Summary of calculated density and mean nearest-neighbour distance in crystals of space group Imm2

For 10 crystals of space group Imm2, the table gives the density and mean nearest-neighbour distance. These are calculated values, obtained with PET-OMat-S in UPET.

| crystal | density (g/cm³) | mean nearest-neighbour distance (Å) |
|---|---|---|
| NiPtMo | 13.91 | 2.647 |
| GeSn2Pb7 | 7.32 | 2.936 |
| NiPtRuSi6 | 6.48 | 2.392 |
| Zn2CdHg2Te5 | 6.31 | 2.782 |
| MgZnHgTe3 | 5.55 | 2.766 |
| ZnCd4Se2S3 | 4.87 | 2.517 |
| AlIn2As3 | 4.86 | 2.547 |
| Zn3Cd2TeS4 | 4.64 | 2.453 |
| B3SbP2 | 4.38 | 2.004 |
| NbVO4 | 3.03 | 1.912 |

The density and the mean nearest-neighbour distance tend to move in the same direction here, so crystals with a higher density generally have a larger mean nearest-neighbour distance. Compare NiPtRuSi6 and AlIn2As3. The density is higher for NiPtRuSi6 (6.48 g/cm³ against 4.86 g/cm³), but the mean nearest-neighbour distance of NiPtRuSi6 is smaller (2.392 Å against 2.547 Å), contrary to the trend. Of all the crystals listed, NiPtMo has the highest density (13.91 g/cm³) and NbVO4 the lowest (3.03 g/cm³).